Consider the following 9 crystals of space group Pmn2_1. Their formation energy and density were calculated using VASP at the r2SCAN+rVV10 level, and the results are given in the table.

```
crystal     formation energy (eV/atom)  density (g/cm³)
HfCo2MoSi2                      −0.663              9.5
Pb2TeSe                         −0.563              8.1
TiCo2MoSi2                      −0.651              7.1
GePbSe2                         −0.404              6.9
WMoO6                           −2.184              6.4
Sn2TeSe                         −0.359              6.2
Ge2TeSe                         −0.095              5.6
Ga2SbAs                         −0.293              5.5
Ge2SeS                          −0.262              4.7
```

No crystal in the table exceeds the density of HfCo2MoSi2, which is 9.5 g/cm³, and none falls below that of Ge2SeS, which is 4.7 g/cm³. The formation energy and the density broadly move in opposite directions: the crystals with a higher formation energy are, for the most part, those with a lower density.

Compare Pb2TeSe with WMoO6. The formation energy of Pb2TeSe is higher (−0.563 eV/atom against −2.184 eV/atom), while its density is higher (8.1 g/cm³ against 6.4 g/cm³). Going down the group, the density increases without a break: Ge2TeSe 5.6 g/cm³, Sn2TeSe 6.2 g/cm³, Pb2TeSe 8.1 g/cm³.